# Table of sheets that contain iodine with mean nearest-neighbour distance, band gap, layer spacing and energy above the bulk

The table lists the mean nearest-neighbour distance, band gap, layer spacing and energy above the bulk of 15 sheets that contain iodine. All values were calculated with PBE+D3(BJ) in the unnamed code.

\begin{tabular}{lrrrrr}
\hline
crystal & form & mean nearest-neighbour distance (Å) & band gap (eV) & layer spacing (Å) & energy above the bulk (J/m²) \\
\hline
MoPI & 2 layers & 2.5530 & 0.00 & 6.2186 & 1.3 \\
KYI2F2 & 2 layers & 2.6372 & 0.00 & 10.8638 & 0.8 \\
AlPd5I2 & 2 layers & 2.6957 & 0.00 & 9.6726 & 0.6 \\
Hg3AsSe3SI & 2 layers & 2.5247 & 1.25 & 4.9299 & 0.4 \\
LaBiI2O2 & 3 layers & 2.7241 & 0.87 & 9.0693 & 0.3 \\
Hg2AsI & 2 layers & 2.6925 & 0.00 & 7.6539 & 0.3 \\
LaYI2O2 & 2 layers & 2.6453 & 3.54 & 9.1193 & 0.3 \\
NbI2O & 2 layers & 2.3437 & 0.79 & 7.3285 & 0.3 \\
SrIF & 2 layers & 2.8096 & 4.48 & 8.9100 & 0.3 \\
TiCrI6 & 2 layers & 2.7405 & 0.00 & 6.5405 & 0.3 \\
CrI3 & 2 layers & 2.7117 & 1.17 & 6.5709 & 0.3 \\
MgCdI4 & 2 layers & 2.9379 & 2.30 & 6.8569 & 0.2 \\
CaCdI4 & 2 layers & 3.0381 & 2.39 & 6.9242 & 0.2 \\
PbI2 & 2 layers & 3.2421 & 2.45 & 7.0324 & 0.2 \\
Bi2I5Br & 4 layers & 3.0216 & 2.13 & 6.8892 & 0.2 \\
\hline
\end{tabular}

As a rule, a larger mean nearest-neighbour distance goes with a lower energy above the bulk in this table. Compare AlPd5I2 with NbI2O. AlPd5I2 has a mean nearest-neighbour distance of 2.6957 Å, NbI2O one of 2.3437 Å. Still, AlPd5I2 has a higher energy above the bulk, with 0.6 J/m² against 0.3 J/m².